Surface energy and electron affinity computed for films that contain oxygen

Here are 14 films that contain oxygen. For each I give the surface energy and electron affinity as I calculated them at the PBE level with Quantum ESPRESSO.

| crystal | crystal structure | film | surface energy (J/m²) | electron affinity (eV) |
|---|---|---|---|---|
| TiO2(100) | P4_2/mnm | 7.0 Å | 0.71 | 5.68 |
| CoPtSeO(11-20) | R3m | 6.3 Å | 0.62 | 4.93 |
| HfGeO4(100) | Cmmm | 13.1 Å | 0.79 | 6.76 |
| HfNbO4(001) | P2_1/c | 10.6 Å | 1.11 | 3.55 |
| HfSnO4(001) | P2_1/c | 5.4 Å | 1.21 | 4.52 |
| SiO2(100) | rutile | 12.7 Å | 0.95 | 3.93 |
| BeO(100) | P4_2/mnm | 9.3 Å | 0.82 | 1.20 |
| PbCO3(010) | Pnma | 7.9 Å | 0.33 | 3.18 |
| LaYO3(11-20) | P3m1 | 9.5 Å | 1.04 | 1.33 |
| VCrO4(110) | Cmcm | 4.6 Å | 0.45 | 6.13 |
| LiGeBO4(100) | I-4 | 11.4 Å | 1.42 | 3.77 |
| SnO2(100) | Pbcn | 9.6 Å | 1.46 | 6.86 |
| CaV2O6(110) | C2/m | 13.8 Å | 0.43 | 4.76 |
| KIO4(001) | I4_1/a | 6.5 Å | 0.13 | 5.09 |

There is no pattern I can make out linking electron affinity to surface energy for these crystals. HfGeO4(100) and SnO2(100) have nearly the same electron affinity (6.76 eV and 6.86 eV), but their surface energies differ clearly: 0.79 J/m² and 1.46 J/m². The electron affinity ranges from 1.20 eV for BeO(100) up to 6.86 eV for SnO2(100).